The gap between filled and empty levels and maximum atomic spin moment of antimony-doped crystals

Set out below are the gap between filled and empty levels and maximum atomic spin moment of 6 antimony-doped crystals. Every value was calculated with GPAW 26.7.0, using HSE06@PBE. The crystal structures had previously been relaxed with PBE+D3(BJ).

```
crystal   crystal structure                      defect  gap between filled and empty levels (eV)  max. spin moment of an atom (μB)
MgCdCl4                C2/m  Sb-doped, cell of 36 atoms                                     1.741                               0.3
ZnCl2              P4_2/nmc  Sb-doped, cell of 24 atoms                                     1.632                               0.3
BeBr2                  Ibam  Sb-doped, cell of 30 atoms                                     1.753                               0.3
NbSeSBr2               C2/m  Sb-doped, cell of 30 atoms                                     0.942                               0.3
SiS2                   Ibam  Sb-doped, cell of 36 atoms                                     1.500                               0.3
BiSCl                  Pnma  Sb-doped, cell of 24 atoms                                     0.491                               0.2
```

The maximum atomic spin moment and the gap between filled and empty levels broadly rise together: where the one is larger, the other is usually larger as well. Averaged over the 3 crystals that contain sulfur, the gap between filled and empty levels is 0.978 eV, compared with 1.709 eV for the others.